## Computed defect formation energy, maximum shift of a host atom and outward shift of the neighbours for magnesium vacancies

Table 1 lists the defect formation energy, maximum shift of a host atom and outward shift of the neighbours of 12 magnesium vacancies. I calculated all values with PET-OMat-S+D3(BJ) in UPET 0.3.1.

```
crystal     crystal structure                                                                 defect  defect formation energy (eV)  max. shift of a host atom (Å)  mean outward shift of neighbours (Å)
MgZnCdO3                 P3m1                             Mg vacancy (site 1 of 2), cell of 35 atoms                         8.061                           0.31                                 0.290
Mg2SiSnN4                 I-4                             Mg vacancy (site 1 of 2), cell of 31 atoms                         5.851                           0.20                                 0.197
MgZn2O3                P6_3mc                                           Mg vacancy, cell of 47 atoms                         8.089                           0.19                                 0.178
MgF2                 P4_2/mnm  Mg vacancy, +1.5% biaxial strain in the (001) plane, cell of 23 atoms                        12.873                           0.16                                 0.155
MgO                 rock salt                                           Mg vacancy, cell of 53 atoms                         8.578                           0.11                                 0.115
Mg2GeSnO6                  R3                             Mg vacancy (site 1 of 2), cell of 39 atoms                         8.861                           0.22                                 0.099
MgTiAlInN4               P3m1                                           Mg vacancy, cell of 31 atoms                         5.283                           0.10                                 0.033
MgI2                CdI2 type                                           Mg vacancy, cell of 26 atoms                         0.461                           0.04                                 0.024
LiMgAs           half-Heusler                                           Mg vacancy, cell of 23 atoms                         3.504                           0.10                                -0.011
MgHgI4                 P2_1/m                                           Mg vacancy, cell of 23 atoms                         3.956                           1.68                                -0.267
Mg2SeS                  P-4m2                                           Mg vacancy, cell of 31 atoms                         5.303                           0.72                                -0.273
MgHgTe2                   R3m                                           Mg vacancy, cell of 27 atoms                         3.070                           0.45                                -0.328
```

- The defect formation energy ranges from 0.461 eV for the Mg vacancy in MgI2 to 12.873 eV for the Mg vacancy in MgF2.
- I observe a general tendency for the outward shift of the neighbours to be larger in crystals whose defect formation energy is higher, with some exceptions.
- I find a departure from this tendency in the Mg vacancy in Mg2GeSnO6 and the Mg vacancy in Mg2SiSnN4. The defect formation energy is 8.861 eV for the Mg vacancy in Mg2GeSnO6 and 5.851 eV for the Mg vacancy in Mg2SiSnN4, so it is higher for the Mg vacancy in Mg2GeSnO6, yet the outward shift of the neighbours of the Mg vacancy in Mg2GeSnO6, 0.099 Å, is smaller than the 0.197 Å of the Mg vacancy in Mg2SiSnN4.